Crystals of space group R3m: mean nearest-neighbour distance, electronic permittivity, birefringence and maximum zone-centre phonon frequency without LO shift

The table lists the mean nearest-neighbour distance, electronic permittivity, birefringence and maximum zone-centre phonon frequency without LO shift of 9 crystals of space group R3m, calculated with PBEsol in VASP 6.6.1.

```
crystal,mean nearest-neighbour distance (Å),electronic relative permittivity,"birefringence, extraordinary less ordinary index","max. phonon at Γ, no LO shift (cm⁻¹)"
SrZrO3,2.162,4.585,-0.012,574.37
SnPbO3,2.114,5.774,-0.034,642.39
LiAgCl2,2.398,3.227,0.003,338.39
Mg2SeS,2.478,4.441,-0.005,338.88
CsKNb2O6,2.069,5.266,-0.146,842.54
ScBN2,1.700,7.865,-0.055,978.04
ZrSnO3,2.064,5.978,-0.105,583.98
AgCSN,1.534,3.789,0.313,2191.92
CaTiO3,1.978,5.802,-0.079,631.17
```

AgCSN had the highest maximum zone-centre phonon frequency without LO shift in the table (2191.92 cm⁻¹), and LiAgCl2 had the lowest maximum zone-centre phonon frequency without LO shift (338.39 cm⁻¹). A higher maximum zone-centre phonon frequency without LO shift generally went together with a smaller mean nearest-neighbour distance. SnPbO3 was an exception when compared with ZrSnO3. Its maximum zone-centre phonon frequency without LO shift was higher, 642.39 cm⁻¹ against 583.98 cm⁻¹, and yet its mean nearest-neighbour distance was larger, 2.114 Å against 2.064 Å.